PBE+D3(BJ) calculations with GPAW were performed for 11 sheets that contain selenium, and the resulting band gap, layer spacing, mean nearest-neighbour distance and interlayer binding energy are given in the table.

| crystal | form | band gap (eV) | layer spacing (Å) | mean nearest-neighbour distance (Å) | binding energy of the two layers (J/m²) |
|---|---|---|---|---|---|
| Al2SeS | turned 180°, Se over S | 1.78 | 8.5787 | 2.39 | 0.1904 |
| Ga2SeS | turned 180°, Se over Ga | 1.70 | 7.8793 | 2.42 | 0.2836 |
| GaSe | turned 180°, Se over Se | 1.68 | 8.6150 | 2.47 | 0.1955 |
| MoSe2 | parallel, Se over Se | 1.38 | 7.0066 | 2.53 | 0.3534 |
| SbAsTeSe2 | parallel, Se over Se | 0.46 | 10.4190 | 2.77 | 0.2415 |
| HfSe2 | parallel, Se over a deeper Se | 0.42 | 6.1063 | 2.67 | 0.4092 |
| VTeSe | parallel, Se over a hollow | 0.00 | 6.4202 | 2.55 | 0.5720 |
| GaTlTeSe | turned 180°, Te over Ga | 0.00 | 8.3713 | 2.66 | 0.3188 |
| TaSeS | turned 180°, Se over S | 0.00 | 6.6550 | 2.51 | 0.3794 |
| TaSe2 | turned 180°, Se over a hollow | 0.00 | 6.2017 | 2.60 | 0.5803 |
| NbSe2 | turned 180°, Se over Se | 0.00 | 6.7454 | 2.59 | 0.4005 |

- As a general tendency, crystals whose layer spacing is larger have a lower interlayer binding energy.
- An exception is provided by SbAsTeSe2 and Al2SeS: SbAsTeSe2 has the larger layer spacing (10.4190 Å against 8.5787 Å), yet its interlayer binding energy is higher (0.2415 J/m² against 0.1904 J/m²).
- A close match in layer spacing between HfSe2 (6.1063 Å) and TaSe2 (6.2017 Å) is not reflected in the interlayer binding energy, which amounts to 0.4092 J/m² and 0.5803 J/m², respectively.